### Poisson's ratio and mean nearest-neighbour distance of crystals of space group I4/mmm

Each of the 12 crystals of space group I4/mmm below appears with its Poisson's ratio and mean nearest-neighbour distance. The values come from calculations with PBEsol in the unnamed code.

\begin{tabular}{lrr}
\hline
crystal & Poisson's ratio & mean nearest-neighbour distance (Å) \\
\hline
RbO2 & 0.3630 & 1.80 \\
Ti2VC3 & 0.2122 & 2.09 \\
GaNi7P2 & 0.3257 & 2.27 \\
YFe2Si2 & 0.2616 & 2.40 \\
Al4Co2AgRu & 0.2749 & 2.48 \\
V7Ni & 0.3507 & 2.51 \\
AlCu8 & 0.3432 & 2.52 \\
TaGa3 & 0.2445 & 2.67 \\
ReGe2 & 0.2816 & 2.68 \\
Ti2TaW5 & 0.3701 & 2.74 \\
Ba8Sb4H2O & 0.2510 & 2.90 \\
K4IBr2Cl & 0.2800 & 3.45 \\
\hline
\end{tabular}

The mean nearest-neighbour distance ranges from 1.80 Å for RbO2 to 3.45 Å for K4IBr2Cl. In this set, the mean nearest-neighbour distance does not follow the Poisson's ratio in any recognizable way. For Al4Co2AgRu the Poisson's ratio is 0.2749 and for K4IBr2Cl it is 0.2800, almost the same, but the mean nearest-neighbour distance reaches 2.48 Å and 3.45 Å respectively.